Computed change in volume per atom, density of states near the Fermi level and distance to the site's neighbours for a set of point defects in crystals that contain silicon

This data set lists the change in volume per atom, density of states near the Fermi level and distance to the site's neighbours of 10 point defects in crystals that contain silicon, all calculated with HSE06 in the unnamed plane-wave code.

\begin{tabular}{lrrrrr}
\hline
crystal & crystal structure & defect & change in volume (\%) & DOS within 0.4 eV of the Fermi level (states/eV per atom) & mean distance to neighbours (Å) \\
\hline
FeCo2Si & Heusler & Sn-doped, cell of 32 atoms & 2.63 & 0.114 & 2.5354 \\
Pd2Si & P-62m & Cu-doped, cell of 27 atoms & -0.63 & 0.142 & 2.4535 \\
Ti6SiGe2 & P-62m & Sb-doped, cell of 54 atoms & 1.18 & 0.437 & 2.6736 \\
FeSi & CsCl type & As-doped, cell of 32 atoms & 1.75 & 0.108 & 2.3832 \\
HfNi2Si2 & I4/mmm & Ag-doped, cell of 25 atoms & 2.49 & 0.329 & 2.4045 \\
Pt2Si & P-62m & 11.1\% Ge & 0.91 & 0.139 & 2.5556 \\
Ta2Si & I4/mcm & Pb-doped, cell of 24 atoms & 1.53 & 0.419 & 3.0695 \\
PtSi & Pnma & 6.25\% Cu & -0.58 & 0.209 & 2.6259 \\
Cr3Si & Pm-3n & Sn-doped, cell of 32 atoms & 3.18 & 0.464 & 2.6794 \\
Zr5Si3 & P6\_3/mcm & Al-doped, cell of 48 atoms & 0.53 & 0.371 & 2.9439 \\
\hline
\end{tabular}

Among the crystals listed, the highest density of states near the Fermi level belongs to Sn-doped Cr3Si (0.464 states/eV per atom) and the lowest density of states near the Fermi level to As-doped FeSi (0.108 states/eV per atom). In general, the distance to the site's neighbours follows the density of states near the Fermi level: where the density of states near the Fermi level is higher, the distance to the site's neighbours is usually larger too. Set against Pt2Si with 11.1% Ge, Ag-doped HfNi2Si2 breaks the pattern: with 0.329 states/eV per atom its density of states near the Fermi level is higher than the 0.139 states/eV per atom of Pt2Si with 11.1% Ge, but with 2.4045 Å its distance to the site's neighbours is smaller than the 2.5556 Å of Pt2Si with 11.1% Ge. In addition, the data set shows Sb-doped Ti6SiGe2 with a higher density of states near the Fermi level than Al-doped Zr5Si3 (0.437 states/eV per atom and 0.371 states/eV per atom, respectively), and Sb-doped Ti6SiGe2 still ends up with a smaller distance to the site's neighbours, 2.6736 Å as opposed to 2.9439 Å.